### Table of bulk modulus and Young's modulus for crystals of four elements

For 10 crystals of four elements we computed the bulk modulus and Young's modulus at the PBEsol level in the unnamed plane-wave code. The results are given in the following table.

| crystal | structure | bulk modulus (GPa) | Young's modulus (GPa) |
|---|---|---|---|
| Li2HgSiSe4 | Ama2 | 35.33 | 36.0 |
| Na2Ag2TeSe | P4/nmm | 36.05 | 39.2 |
| Na2Ag2TeSe | P4mm | 36.41 | 40.0 |
| Li2Al3AgTe6 | P31m | 43.50 | 38.8 |
| Ag5S4NCl2 | Amm2 | 63.34 | 39.0 |
| Li2FeCoO4 | C2/m | 130.28 | 171.7 |
| TiNbAl12W2 | I4/mmm | 138.39 | 239.0 |
| NiPdSiGe | Pmc2_1 | 163.85 | 192.7 |
| TaWMo2As4 | Pmm2 | 201.06 | 285.8 |
| Nb2WCN2 | Amm2 | 349.30 | 568.6 |

Crystals with a higher bulk modulus tend to have a higher Young's modulus as well, though not in every case. The trend does not hold for Li2Al3AgTe6 and Na2Ag2TeSe (P4/nmm). The bulk modulus is 43.50 GPa for Li2Al3AgTe6 and 36.05 GPa for Na2Ag2TeSe (P4/nmm), while the Young's modulus is 38.8 GPa for Li2Al3AgTe6, which is lower than the 39.2 GPa of Na2Ag2TeSe (P4/nmm). On average, the Young's modulus is 364.5 GPa for the 3 crystals that contain tungsten and 79.6 GPa for all others.